This table holds calculated mean nearest-neighbour distance and net spin moment per atom for 10 crystals that contain manganese. The calculations used PBEsol and were run in VASP. The mean atomic mass in the table is not a result of the calculations. It follows from the formula of each crystal.

| crystal | structure | mean nearest-neighbour distance (Å) | net moment per atom (μB) | mean atomic mass (u) |
|---|---|---|---|---|
| MnS | R-3m | 2.52 | 0.000 | 43 |
| Ca2TiMnO6 | Fm-3m | 2.03 | 0.300 | 28 |
| MnPdTe2Se2 | P2/m | 2.51 | 0.402 | 96 |
| NbMnO4 | Cmmm | 1.95 | 0.667 | 35 |
| Mn2BiSbO6 | R3 | 2.02 | 0.800 | 54 |
| MnNi2Pt | R-3m | 2.48 | 1.025 | 92 |
| MnFeNi5Pt | Pmmm | 2.47 | 1.196 | 75 |
| MnFeNi3Pd3 | Pmm2 | 2.56 | 1.202 | 76 |
| Mn2GaAgTe4 | I-42m | 2.66 | 1.224 | 100 |
| Mn3NCl3 | Pm-3m | 2.41 | 1.991 | 41 |

Where the mean nearest-neighbour distance is larger, the mean atomic mass is mostly higher too. The tendency does not hold for MnS and MnNi2Pt. With 2.52 Å against 2.48 Å, MnS has the larger mean nearest-neighbour distance, but its mean atomic mass, 43 u, is lower than that of MnNi2Pt, 92 u. In this set, Mn2GaAgTe4 has the largest mean nearest-neighbour distance and NbMnO4 the smallest mean nearest-neighbour distance, with values of 2.66 Å and 1.95 Å. For MnS the mean atomic mass is 43 u and for MnPdTe2Se2 it is 96 u, a clear difference, even though their mean nearest-neighbour distance values, 2.52 Å and 2.51 Å, are nearly the same.